### Calculated effective electron mass and band gap of crystals of four elements

The table below lists the effective electron mass and band gap of 8 crystals of four elements, calculated with PBE+rVV10L in VASP 6.6.1. Before these calculations, the structures were relaxed with r2SCAN.

| crystal | electron mass (mₑ) | band gap (eV) |
|---|---|---|
| K2NaAsCl6 (Fm-3m) | 0.531 | 3.1 |
| Ca2ZrHfO6 (Fm-3m) | 0.513 | 3.5 |
| Ba2ZrHfO6 (Fm-3m) | 0.493 | 3.4 |
| Sr2ZrHfO6 (Fm-3m) | 0.491 | 3.5 |
| CaMgHN (I-4m2) | 0.421 | 1.3 |
| ZrHfPb2O6 (Fm-3m) | 0.269 | 2.4 |
| CaMgNF (I-4m2) | 0.250 | 0.7 |
| CaMgNCl (I-4m2) | 0.225 | 1.3 |

- Among these crystals, K2NaAsCl6 has the largest effective electron mass, at 0.531 mₑ, and CaMgNCl the smallest, at 0.225 mₑ.
- As a rule, though with some exceptions, the crystals with the larger effective electron masses also have the larger band gaps.
- K2NaAsCl6 goes against this trend. Its effective electron mass is larger than that of Sr2ZrHfO6, 0.531 mₑ against 0.491 mₑ. Yet its band gap is smaller, 3.1 eV against 3.5 eV.
- Averaged over the 3 crystals that contain magnesium, the effective electron mass is 0.299 mₑ, compared with 0.459 mₑ for the rest.
- Moving one element down its group gives the series Ca2ZrHfO6 0.513 mₑ, Sr2ZrHfO6 0.491 mₑ, Ba2ZrHfO6 0.493 mₑ, and along it the effective electron mass changes direction.